## Phonon-limited resistivity at 300 K and mean nearest-neighbour distance of crystals of two elements, as calculated

For 11 crystals of two elements we calculated the phonon-limited resistivity at 300 K and mean nearest-neighbour distance with PBEsol in the unnamed plane-wave code, and the table collects the results.

```
crystal     structure  resistivity from phonons at 300 K (μΩ cm)  mean nearest-neighbour distance (Å)
Ta2C             Pnnm                                         21                               2.1539
Al2Pt    antifluorite                                          7                               2.5522
V7Ru            Im-3m                                         28                               2.5584
NbGe            P2_13                                         32                               2.5877
AlPt            P2_13                                         25                               2.5963
Li5Zn2           R-3m                                         19                               2.6567
NbRe             Cmme                                         29                               2.6943
Hf2Si          I4/mcm                                         23                               2.7062
NbIr3      Cu3Au type                                          8                               2.7446
Ta3Mo            Cmcm                                         14                               2.7851
BaLi5          P6/mmm                                         51                               3.1443
```

Sorting by phonon-limited resistivity at 300 K tells you little about the mean nearest-neighbour distance. The two don't follow each other in any obvious way in this set. If you scan the phonon-limited resistivity at 300 K column, the top value belongs to BaLi5 with 51 μΩ cm and the bottom value to Al2Pt with 7 μΩ cm.